# Mean nearest-neighbour distance and formation energy of crystals that contain germanium

The table below lists mean nearest-neighbour distance and formation energy for 13 crystals that contain germanium, calculated with MACE-MPA-0 in MACE 0.3.16. The mean atomic mass requires no calculation of the kind described here. It is fixed by the formula.

```
crystal              mean nearest-neighbour distance (Å)  formation energy (eV/atom)  mean atomic mass (u)
Ge4SnTe5 (I4/mmm)                                  2.987                      -0.130                 104.7
Ge3Sn (I-42d)                                      2.735                       0.178                  84.1
GeBi2Te2S2 (Imm2)                                  2.692                      -0.152                 115.7
Ta3Si2Ge4 (C2)                                     2.645                      -0.295                  98.8
MnGe3Se2S2 (Imm2)                                  2.612                      -0.269                  61.9
LaRhGe3 (I4mm)                                     2.603                      -0.774                  91.9
GeSnSe4 (P2_1/c)                                   2.562                      -0.198                  84.5
Mn2Al2GaGe (P4mm)                                  2.535                      -0.198                  51.0
Ni2Ir5Si2Ge2 (P3m1)                                2.494                      -0.261                 116.4
Ti2NiPtGe2 (R3m)                                   2.478                      -0.721                  82.5
SiGe2SnO8 (Pmm2)                                   1.863                      -1.974                  35.0
ZrGeO4 (I4_1/a)                                    1.858                      -2.689                  38.0
HfSi2GeO8 (Immm)                                   1.838                      -2.655                  36.3
```

As a tendency, the crystals whose mean nearest-neighbour distance is larger also show a higher formation energy. Compared with Mn2Al2GaGe, Ta3Si2Ge4 has a larger mean nearest-neighbour distance, 2.645 Å against 2.535 Å. Its formation energy, however, is lower: -0.295 eV/atom against -0.198 eV/atom. Among these crystals the mean nearest-neighbour distance is largest for Ge4SnTe5 (2.987 Å) and smallest for HfSi2GeO8 (1.838 Å). The calculations do not establish that every one of these crystals can be produced. Some of them exist only on paper.